This page lists the change in volume per atom and substitution energy of 10 point defects in crystals that contain silicon. I calculated all values with PET-MAD-S 1.6 in UPET.

| crystal | crystal structure | defect | change in volume (%) | substitution energy (eV) |
|---|---|---|---|---|
| SiGe | P3m1 | Bi-doped, cell of 32 atoms | 2.287 | 1.50 |
| ZrTiSi2 | Pmn2_1 | Ge-doped, cell of 32 atoms | 0.435 | 0.35 |
| BaSi2 | CdI2 type | Sr-doped, cell of 27 atoms | −0.611 | 0.18 |
| SiSn2C | P-4m2 | Bi-doped, cell of 32 atoms | 1.119 | 1.08 |
| ZnSiBiAs | R3m | Sn-doped, cell of 28 atoms | 1.736 | 1.66 |
| Si5Ge3 | R3m | Sb-doped, cell of 32 atoms | 1.531 | 0.77 |
| Si7Ge | Pm | P-doped, cell of 32 atoms | −0.612 | −0.04 |
| Li4HgRh2Si | R3m | Ge-doped, cell of 32 atoms | 0.762 | 0.17 |
| ZrSiS | P4/nmm | Se-doped, cell of 24 atoms | 1.152 | 0.59 |
| SiGeO4 | P-42_1m | Sb-doped, cell of 24 atoms | 3.413 | 2.72 |

Crystals with a higher substitution energy mostly have a larger change in volume per atom as well, though not in every case. Ge-doped ZrTiSi2 does not fit the trend. Compared with Ge-doped Li4HgRh2Si, its substitution energy is higher (0.35 eV against 0.17 eV), while its change in volume per atom is smaller (0.435 % against 0.762 %). Substitution energy ranges from −0.04 eV for P-doped Si7Ge up to 2.72 eV for Sb-doped SiGeO4. The defects are neutral, and their energies are for atoms exchanged with the pure elements.